Volume per atom, density, density of states near the Fermi level and Fermi velocity of crystals that contain tungsten

The table lists volume per atom, density, density of states near the Fermi level and Fermi velocity for 10 crystals that contain tungsten. All values were calculated at the r2SCAN level with the unnamed plane-wave code.

```
crystal           volume per atom (Å³)  density (g/cm³)  DOS within 0.2 eV of the Fermi level (states/eV per atom)  mean Fermi velocity (×10⁵ m/s)
AlWC2 (P-6m2)                    11.52              8.5                                                      0.226                            8.27
WSiC2 (R3m)                      11.62              8.4                                                      0.374                            3.50
CoWSi2 (P4/mmm)                  12.38             10.0                                                      0.578                            4.77
WMoSiC (P3m1)                    12.52             10.6                                                      0.313                            4.60
AlWC2 (P3m1)                     12.60              7.7                                                      0.419                            3.20
RuW (Cmmm)                       14.78             16.0                                                      0.439                            4.92
IrW (P4/mmm)                     14.88             21.0                                                      0.396                            8.43
TiIrRuW (P4mm)                   15.05             14.5                                                      0.878                            3.03
TiW2 (CdI2 type)                 15.93             14.4                                                      0.978                            3.79
TiTaAlW (P4mm)                   16.43             11.1                                                      0.536                            2.99
```

Volume per atom ranges from 11.52 Å³ for AlWC2 (P-6m2) to 16.43 Å³ for TiTaAlW. Density of states near the Fermi level and volume per atom tend to rise together across the table. One exception: density of states near the Fermi level is 0.578 states/eV per atom for CoWSi2 and 0.396 states/eV per atom for IrW, while volume per atom is 12.38 Å³ for CoWSi2 and 14.88 Å³ for IrW, so the volume per atom of CoWSi2 is smaller despite its higher density of states near the Fermi level. Mean volume per atom: 15.80 Å³ for the 3 crystals that contain titanium, 12.90 Å³ for the rest.